## Computed densities of states near the Fermi level for crystals that contain platinum

We calculated the densities of states near the Fermi level of 13 crystals that contain platinum with LDA, using VASP, and list them in the following table. The mean atomic mass is not a calculated result but follows from the chemical formula.

\begin{tabular}{lrr}
\hline
crystal & mean atomic mass (u) & DOS within 0.2 eV of the Fermi level (states/eV per atom) \\
\hline
HfPtSe4 (P-3m1) & 115 & 0.2 \\
PtSnSe4 (P-3m1) & 105 & 0.2 \\
Pd2Pt2Si3Ge (Pm) & 95 & 0.3 \\
PtGe (P2\_13) & 134 & 0.3 \\
ZnCd2Pt (P4/mmm) & 121 & 0.3 \\
Cu3Pt (P2/m) & 96 & 0.3 \\
Hf2CoPtSi4 (Pm) & 90 & 0.4 \\
PtS (rock salt) & 114 & 0.5 \\
Pt3IrMo4 (Pmm2) & 145 & 0.6 \\
Hf4ZnPt (C2/m) & 162 & 0.6 \\
CuPt (P4mm) & 129 & 0.7 \\
NiPtMo2 (Pmm2) & 111 & 0.8 \\
Fe2CoPt (Pmmm) & 91 & 1.5 \\
\hline
\end{tabular}

Hf2CoPtSi4 and Fe2CoPt nearly match in mean atomic mass (90 u, 91 u) but not in density of states near the Fermi level (0.4 states/eV per atom, 1.5 states/eV per atom). The values of density of states near the Fermi level scatter without a clear dependence on mean atomic mass.